**Calculated work function, surface energy and density of states near the Fermi level for films with (110) faces**

We calculated the work function, surface energy and density of states near the Fermi level of 10 films with (110) faces with PBE. The runs were done in VASP 6.6.1. The table below collects the results.

| crystal | crystal structure | film | work function (eV) | surface energy (J/m²) | DOS within 0.2 eV of the Fermi level (states/eV per atom) |
|---|---|---|---|---|---|
| ZnPt(110) | P4/mmm | 6.1 Å | 4.69 | 1.49 | 0.39 |
| NiIr(110) | P4/mmm | 3.8 Å | 5.31 | 2.53 | 1.80 |
| CoAu(110) | P4/mmm | 9.8 Å | 4.83 | 1.31 | 1.37 |
| HfTiSi2(110) | P2_1/m | 15.1 Å | 3.35 | 2.08 | 0.58 |
| CoNi2Cu(110) | P4mm | 5.3 Å | 4.76 | 2.12 | 1.46 |
| TiTaNbC3(110) | I4mm | 4.4 Å | 3.43 | 1.71 | 0.41 |
| TiC(110) | rock salt | 19.9 Å | 3.93 | 3.60 | 0.26 |
| IrO2(110) | rutile | 9.6 Å | 6.02 | 1.45 | 0.71 |
| NiCuIrRu(110) | Pmm2 | 4.4 Å | 5.00 | 1.99 | 1.38 |
| TiCoAuMo(110) | P4mm | 6.7 Å | 4.48 | 1.79 | 1.31 |

The work function and the surface energy show no clear relation in this table.